**Calculated maximum gap near the Fermi level and maximum atomic spin moment of point defects in crystals that contain lithium**

For 8 point defects in crystals that contain lithium, we calculated the maximum gap near the Fermi level and maximum atomic spin moment with PBE, using CP2K. The results are collected in the table below. All structures were first relaxed with PBEsol and then used as they were.

| crystal | crystal structure | defect | max. gap near the Fermi level (eV) | max. spin moment of an atom (μB) |
|---|---|---|---|---|
| Li2MgMn3O8 | R-3m | Li vacancy, cell of 27 atoms | 1.0 | 2.83 |
| LiO | P-62m | N-doped, cell of 36 atoms | 1.0 | 0.67 |
| Cs2LiInCl6 | Fm-3m | 16.7% O | 2.9 | 0.83 |
| Li3TaO4 | Pmn2_1 | Ta interstitial, cell of 33 atoms | 3.0 | 0.63 |
| LiNbO3 | R3c | Sn-doped, cell of 40 atoms | 3.4 | 0.15 |
| Li2TaNbO6 | R3 | Sn-doped, cell of 40 atoms | 3.4 | 0.12 |
| LiCl | Immm | Cl interstitial, +1.6% biaxial strain in the (110) plane, cell of 33 atoms | 4.4 | 0.43 |
| Li2PNO2 | Cmc2_1 | Si-doped, cell of 36 atoms | 5.6 | 0.39 |

In most cases, the crystal with the larger maximum gap near the Fermi level has the smaller maximum atomic spin moment. Against the tendency, the maximum atomic spin moment of Si-doped Li2PNO2 is larger than that of Sn-doped Li2TaNbO6 (0.39 μB against 0.12 μB), even though Si-doped Li2PNO2 has the larger maximum gap near the Fermi level (5.6 eV against 3.4 eV).